Values of bulk modulus, Young's modulus and minimum optical phonon frequency were calculated for 10 crystals of four elements using PET-OMat-S in UPET 0.3.1 and are tabulated here.

```
crystal             bulk modulus (GPa)  Young's modulus (GPa)  min. optical phonon at Γ (cm⁻¹)
Cs2MnFeS4 (Imm2)                 15.26                     17                             26.8
CdW6PbSe6 (P-6)                  42.97                     51                             32.1
RbKDy2S4 (C2/m)                  42.98                     67                             69.5
Ba2CuAuAs2 (P-6m2)               51.86                     73                             56.7
Li3Fe3PdO8 (R-3m)               100.31                    130                            111.2
TaRuPb2O6 (Fm-3m)               176.98                    168                            −97.7
YScIn2N4 (Pmm2)                 157.58                    219                             93.7
Ti6CrGeC4 (P-6m2)               192.44                    265                             66.8
Fe2CoNiB2 (Pma2)                214.13                    268                             54.7
Hf2TiTaN4 (Cmmm)                279.03                    323                            −67.2
```

As a rule, the bulk modulus rises as the Young's modulus rises, although individual crystals deviate. YScIn2N4 is an exception to this: its Young's modulus is higher than that of TaRuPb2O6 (219 GPa against 168 GPa), yet its bulk modulus is lower (157.58 GPa against 176.98 GPa). At 279.03 GPa, the bulk modulus of Hf2TiTaN4 is the highest in the set. The bulk modulus of Cs2MnFeS4, 15.26 GPa, is the lowest.

Negative entries in the phonon table denote imaginary frequencies. Their presence shows that the structure is not stable in this form.